Table of surface energy, density of states at the Fermi level and work function for films that contain silicon

Calculated values of surface energy, density of states at the Fermi level and work function are given below for 8 films that contain silicon. All calculations were performed with PBEsol in VASP.

| crystal | crystal structure | film | surface energy (J/m²) | DOS at the Fermi level (states/eV per atom) | work function (eV) |
|---|---|---|---|---|---|
| TiTaSi2(010) | Pmc2_1 | 5.0 Å | 2.74 | 1.0 | 4.491 |
| TaSi2(001) | I4/mmm | 4.1 Å | 2.27 | 0.8 | 4.432 |
| Co2NiSi6(100) | I4/mmm | 3.8 Å | 1.80 | 0.5 | 4.808 |
| CoPdSi2(001) | P2_1 | 9.2 Å | 1.52 | 0.6 | 4.819 |
| NiPtSiGe(100) | Pmn2_1 | 3.6 Å | 1.40 | 0.7 | 4.858 |
| NiSi2(111) | fluorite | 6.2 Å | 1.26 | 0.6 | 4.567 |
| NiSi(001) | P2_13 | 11.2 Å | 1.07 | 0.3 | 4.774 |
| AgSi4(100) | Fmmm | 4.9 Å | 0.45 | 0.2 | 4.636 |

In general, the density of states at the Fermi level is higher where the surface energy is higher. An exception is seen for Co2NiSi6(100) and NiPtSiGe(100): Co2NiSi6(100) has the higher surface energy of the two (1.80 J/m² against 1.40 J/m²), yet its density of states at the Fermi level is lower (0.5 states/eV per atom against 0.7 states/eV per atom). At the top of the range in density of states at the Fermi level stands TiTaSi2(010) with 1.0 states/eV per atom. At the bottom stands AgSi4(100) with 0.2 states/eV per atom.